# Densities of crystals of three elements

Here we have 16 crystals of three elements, and the table gives their densities as we calculate them with rev-vdW-DF2 in VASP 6.6.1. The formula alone fixes the mean atomic mass, so that column needs no calculation.

<table>
<tr><th>crystal</th><th>mean atomic mass (u)</th><th>density (g/cm³)</th></tr>
<tr><td>Pt3WTe8 (Imm2)</td><td>149.2</td><td>9.5</td></tr>
<tr><td>HfWSe4 (Cm)</td><td>113.0</td><td>8.5</td></tr>
<tr><td>HgCdTe2 (C2/m)</td><td>142.1</td><td>6.9</td></tr>
<tr><td>PtSbS3 (C2/m)</td><td>82.6</td><td>6.5</td></tr>
<tr><td>GeSn5O6 (P4mm)</td><td>63.5</td><td>6.1</td></tr>
<tr><td>Cu3GeO4 (Cm)</td><td>40.9</td><td>6.1</td></tr>
<tr><td>TaMoS4 (C2/m)</td><td>67.5</td><td>6.0</td></tr>
<tr><td>Sn2AsBr (Amm2)</td><td>98.1</td><td>5.9</td></tr>
<tr><td>SiGe2Pb (P-4m2)</td><td>95.1</td><td>5.9</td></tr>
<tr><td>Sb2Te3Se2 (Cm)</td><td>112.0</td><td>5.7</td></tr>
<tr><td>Ga3In5Se8 (P3m1)</td><td>88.4</td><td>5.3</td></tr>
<tr><td>SiGe2C (P3m1)</td><td>46.3</td><td>4.6</td></tr>
<tr><td>MoSn3S8 (Pm)</td><td>59.0</td><td>4.4</td></tr>
<tr><td>VSbS4 (P-6m2)</td><td>50.2</td><td>4.2</td></tr>
<tr><td>Al3P5N8 (Pmm2)</td><td>21.7</td><td>3.0</td></tr>
<tr><td>B2PN (Cmm2)</td><td>16.7</td><td>2.2</td></tr>
</table>

If we compare any two crystals, the one with the higher density most often has the higher mean atomic mass as well. Take Cu3GeO4 and Ga3In5Se8. The density of Cu3GeO4 is higher, 6.1 g/cm³ against 5.3 g/cm³, but its mean atomic mass, 40.9 u, is lower than that of Ga3In5Se8, 88.4 u. Ga3In5Se8 loses on density to Cu3GeO4 despite its heavier atoms, because they are spread out more (27.9 Å³ per atom against 11.2 Å³). Density is mean atomic mass divided by volume per atom, and here the volume wins. If we split the table, the 3 crystals that contain tellurium average 7.4 g/cm³ in density, while the rest average 5.3 g/cm³. Of all these crystals, B2PN shows the lowest density at 2.2 g/cm³, while Pt3WTe8 reaches 9.5 g/cm³, the highest density here.